## Films that contain niobium compared by density of states near the Fermi level, surface energy and work function

This table covers 10 films that contain niobium. It shows density of states near the Fermi level, surface energy and work function. Each value is a PBE result from VASP 6.6.1.

```
crystal            crystal structure    film  DOS within 0.2 eV of the Fermi level (states/eV per atom)  surface energy (J/m²)  work function (eV)
Sr2TiNbO6(100)                  I4/m  11.3 Å                                                      0.269                  1.109                 3.0
Ta2NbV2C5(010)                  Immm   6.6 Å                                                      0.474                  1.371                 3.7
ScNbSi2(010)                  Pmc2_1  15.6 Å                                                      0.555                  1.899                 3.7
Nb2CN(100)                      Imm2   9.0 Å                                                      0.608                  2.640                 4.0
NbSn2(010)                      Fddd   9.9 Å                                                      0.685                  1.096                 3.9
TaNbCN(010)                       Cm   7.5 Å                                                      0.688                  2.733                 4.2
Ta2NbTe6(010)                     Cm   5.4 Å                                                      0.694                  0.446                 5.1
ScNb2VB4(010)                   Amm2   6.6 Å                                                      0.726                  3.131                 3.8
NbW4(0001)                      R-3m  13.9 Å                                                      0.745                  3.391                 4.2
TiNbAl2Ru4(10-10)               R-3m   3.8 Å                                                      0.956                  2.651                 4.2
```

As a rule, a higher density of states near the Fermi level goes with a larger work function. Some crystals may not follow it. ScNb2VB4(010) goes against this. Its density of states near the Fermi level is higher than that of Nb2CN(100), 0.726 states/eV per atom against 0.608 states/eV per atom. Yet its work function is smaller: 3.8 eV against 4.0 eV. This is not the only exception. NbW4(0001) has a higher density of states near the Fermi level than Ta2NbTe6(010), at 0.745 states/eV per atom against 0.694 states/eV per atom. But the work function of NbW4(0001) is smaller than that of Ta2NbTe6(010): 4.2 eV compared with 5.1 eV. A similar density of states near the Fermi level does not mean a similar work function. NbSn2(010) and Ta2NbTe6(010) show this: 0.685 states/eV per atom and 0.694 states/eV per atom, but 3.9 eV and 5.1 eV.